# Distance to the site's neighbours and change in volume per atom in point defects in crystals that contain titanium, computed values

Calculated values only: distance to the site's neighbours and change in volume per atom of 12 point defects in crystals that contain titanium, obtained with MACE 0.3.16 at the MACE-MPA-0 level.

```
crystal    crystal structure                      defect  mean distance to neighbours (Å)  change in volume (%)
Zr2HfTiO8              I-42m  Cl-doped, cell of 24 atoms                            2.557                  7.38
TiSi                    Pnma                    12.5% Bi                            2.765                  6.04
HfTi3N2                 Amm2  As-doped, cell of 24 atoms                            2.394                  5.70
TiSiC2                P6_3mc  As-doped, cell of 32 atoms                            2.308                  4.05
BaTiO3                   R3m                     8.33% N                            1.776                  2.05
TiAl4Cu                I-4m2  Ag-doped, cell of 24 atoms                            2.815                  1.82
Ti2AlGa                 Pmmm                    12.5% Cd                            2.877                  0.99
Ti2CN                 P4/mmm   B-doped, cell of 32 atoms                            2.187                  0.73
Ti2N2O                    Cc                     8.33% C                            2.052                  0.58
Zr2TiN3                P-3m1  Mo-doped, cell of 24 atoms                            2.238                  0.41
ZrTiSi4                 Amm2  Al-doped, cell of 30 atoms                            2.767                  0.37
TiTaMo6               P4/mmm  Mg-doped, cell of 32 atoms                            2.777                  0.20
```

Between BaTiO3 with 8.33% N (1.776 Å) and Ti2AlGa with 12.5% Cd (2.877 Å) lies the whole spread of distance to the site's neighbours in this table. Within this set, the distance to the site's neighbours cannot be read off from the change in volume per atom.